# Band gap and refractive index of crystals of three elements

Below are the band gap and refractive index of 6 crystals of three elements. The values are results of PBE calculations carried out with VASP.

```
crystal  structure  band gap (eV)  long-wavelength refractive index
ZrTiO4    P2_12_12            2.7                               2.5
Al3InN4      P-43m            2.4                               2.3
YGaN2         R-3m            1.6                               3.0
SrBrF       P4/nmm            5.0                               1.8
Al7BN8          Pm            3.9                               2.2
CsCu3S2      P-3m1            1.8                               2.2
```

A larger band gap usually goes together with a lower refractive index in this table. The trend is broken by ZrTiO4 and CsCu3S2. With 2.7 eV, ZrTiO4 has a larger band gap than CsCu3S2 with 1.8 eV, but the refractive index of ZrTiO4 (2.5) is higher than that of CsCu3S2 (2.2).